The volume per atom and density of states near the Fermi level of 18 crystals that contain silicon were calculated with PBE in VASP, and the results are collected in the following table.

| crystal | structure | volume per atom (Å³) | DOS within 0.2 eV of the Fermi level (states/eV per atom) |
|---|---|---|---|
| Si5C | P3m1 | 16.980 | 0.10 |
| Pd2SiGe | P2_1 | 15.733 | 0.31 |
| CoNi3Si4 | R3 | 11.283 | 0.31 |
| Pd3Pt3Si2 | Pmmm | 14.678 | 0.33 |
| TiWSi4 | F222 | 13.893 | 0.33 |
| TaSi3SnC3 | Pmm2 | 14.880 | 0.35 |
| Hf2CoPd3Si4 | C222 | 15.262 | 0.48 |
| Zr2V2SiGe | P4mm | 16.716 | 0.49 |
| Nb3WSi4 | Pm | 15.266 | 0.61 |
| FeSi | P6/mmm | 13.011 | 0.71 |
| V2SiGe | Pmmm | 13.767 | 0.73 |
| Ru6Si2Ge | P-62m | 13.966 | 0.89 |
| TaMoSi2 | R-3m | 16.373 | 0.91 |
| PdIrRu2Si2 | P-6m2 | 13.757 | 0.92 |
| La2Y2Si3 | P-6m2 | 31.524 | 1.07 |
| La3Si2 | P4/mbm | 27.919 | 1.12 |
| V2FeSi | Heusler | 12.624 | 1.13 |
| ScCo4Si | P-6m2 | 12.971 | 1.18 |

The volume per atom ranges from 11.283 Å³ for CoNi3Si4 to 31.524 Å³ for La2Y2Si3. A comparison of the volume per atom and density of states near the Fermi level columns reveals no consistent trend. Although the volume per atom of TiWSi4, 13.893 Å³, is almost equal to that of PdIrRu2Si2, 13.757 Å³, their densities of states near the Fermi level differ clearly, at 0.33 states/eV per atom and 0.92 states/eV per atom.